### Point defects in crystals that contain oxygen: distance to the site's neighbours, maximum gap near the Fermi level and change in volume per atom

I calculated the distance to the site's neighbours, maximum gap near the Fermi level and change in volume per atom for 14 point defects in crystals that contain oxygen with AM05, using SIESTA 5.4.2, and put the results in the table below.

```
crystal,crystal structure,defect,mean distance to neighbours (Å),max. gap near the Fermi level (eV),change in volume (%)
BaSnO3,cubic perovskite,"La-doped, cell of 40 atoms",2.827,0.275,1.037
Sr2TaAlO6,Fm-3m,8.33% S,2.340,2.524,8.224
Na3CuO2,Ibam,"Ca-doped, cell of 24 atoms",2.300,1.050,3.969
LiAg3O2,Ibam,"Cd-doped, cell of 24 atoms",2.255,0.348,4.668
SiO2,I-4m2,20% Bi,2.154,3.841,7.538
ZnO,zinc blende,"Pd-doped, cell of 32 atoms",2.146,0.397,1.430
SiGe3O8,P2/m,6.25% F,2.043,1.003,4.012
PtGeO3,Cc,25% Ga,2.037,0.443,-1.147
HfO2,P4_2/nmc,"Nb-doped, −2% biaxial strain in the (001) plane, cell of 24 atoms",2.003,3.362,-0.448
SrTiO3,Amm2,25% Nb,1.974,2.014,2.430
Li3CrO4,Pmn2_1,12.5% F,1.918,2.486,0.775
SiGeO4,Cmmm,"25% Ga, −2.25% biaxial strain in the (001) plane",1.915,3.278,0.352
Ba3Nb2O8,R-3m,"Ta-doped, cell of 26 atoms",1.852,4.649,0.086
Cu2O,Pn-3m,"H-doped, cell of 24 atoms",1.594,0.722,-4.405
```

Of all the crystals listed, La-doped BaSnO3 has the largest distance to the site's neighbours and H-doped Cu2O the smallest distance to the site's neighbours: 2.827 Å and 1.594 Å, respectively. As a rule, a larger distance to the site's neighbours goes along with a larger change in volume per atom in this table, though it doesn't hold for every pair. La-doped BaSnO3 and SiO2 with 20% Bi go against it. The distance to the site's neighbours of La-doped BaSnO3 is larger than that of SiO2 with 20% Bi (2.827 Å and 2.154 Å), but the change in volume per atom of La-doped BaSnO3 is smaller: 1.037 % compared with 7.538 %. SiO2 with 20% Bi and Pd-doped ZnO are practically tied on distance to the site's neighbours (2.154 Å vs. 2.146 Å), while the change in volume per atom differs clearly (7.538 % vs. 1.430 %).